A table of gap between filled and empty levels and outward shift of the neighbours for oxygen vacancies

To get a feel for how such data can be read, we start from a table of 18 oxygen vacancies. Their gap between filled and empty levels and outward shift of the neighbours were calculated with PBE in the unnamed code.

| crystal | crystal structure | defect | gap between filled and empty levels (eV) | mean outward shift of neighbours (Å) |
|---|---|---|---|---|
| Li4SiO4 | P-1 | O vacancy (site 3 of 4), cell of 53 atoms | 3.13 | −0.15 |
| Si3GeSn4O16 | Imm2 | O vacancy (site 5 of 8), cell of 23 atoms | 2.35 | −0.15 |
| ZrHfSi2O8 | Pm | O vacancy (site 4 of 8), cell of 23 atoms | 1.72 | 0.09 |
| HfSiO4 | I4_1/amd | O vacancy, cell of 35 atoms | 3.10 | −0.22 |
| Zn4SiGeO8 | I-4 | O vacancy (next to 1 Si), cell of 41 atoms | 2.11 | −0.09 |
| V2MnFeO7 | C2 | O vacancy (site 4 of 4), cell of 32 atoms | 0.00 | 0.18 |
| NaLiI6O16 | P-4 | O vacancy (site 2 of 4), cell of 23 atoms | 1.74 | −0.06 |
| Al3GaO6 | Cm | O vacancy (site 5 of 6), cell of 39 atoms | 2.33 | −0.04 |
| MgZn3Cd2O6 | Cm | O vacancy (site 1 of 6), cell of 35 atoms | 1.45 | −0.14 |
| Mg2Zn5O7 | R3m | O vacancy (site 6 of 7), cell of 41 atoms | 0.66 | −0.12 |
| RbNaH2O2 | Pm | O vacancy (5-fold site), +1% biaxial strain in the (001) plane, cell of 35 atoms | 2.80 | −1.78 |
| Al2GaInO6 | Cm | O vacancy (next to 1 Ga), cell of 29 atoms | 2.48 | −0.25 |
| Ba2AlSbO6 | P4/mmm | O vacancy (next to 1 Al and 1 Sb), cell of 29 atoms | 1.25 | 0.09 |
| BiVO4 | Pbcn | O vacancy (2-fold site), cell of 47 atoms | 0.00 | 0.15 |
| MgGa2O4 | Imma | O vacancy (next to 3 Ga and 1 Mg), cell of 27 atoms | 1.38 | −0.02 |
| ScAlGa6O12 | P1 | O vacancy (site 3 of 12), cell of 39 atoms | 2.42 | −0.08 |
| La2O3 | P-3m1 | O vacancy (6-fold site), cell of 29 atoms | 0.58 | 0.07 |
| MgZnO2 | Cm | O vacancy (site 2 of 8), cell of 31 atoms | 1.31 | −0.07 |

If we separate the crystals that contain silicon from the others, we find a mean gap between filled and empty levels of 2.48 eV for these 5 and 1.42 eV for the remaining ones. The gap between filled and empty levels and the outward shift of the neighbours generally move in opposite directions here: where the gap between filled and empty levels is larger, the outward shift of the neighbours is usually smaller. Not every pair follows the trend, however. The O vacancy in ZrHfSi2O8 has a larger gap between filled and empty levels than the O vacancy in Mg2Zn5O7, with 1.72 eV compared with 0.66 eV, but its outward shift of the neighbours of 0.09 Å is larger than the −0.12 Å of the O vacancy in Mg2Zn5O7.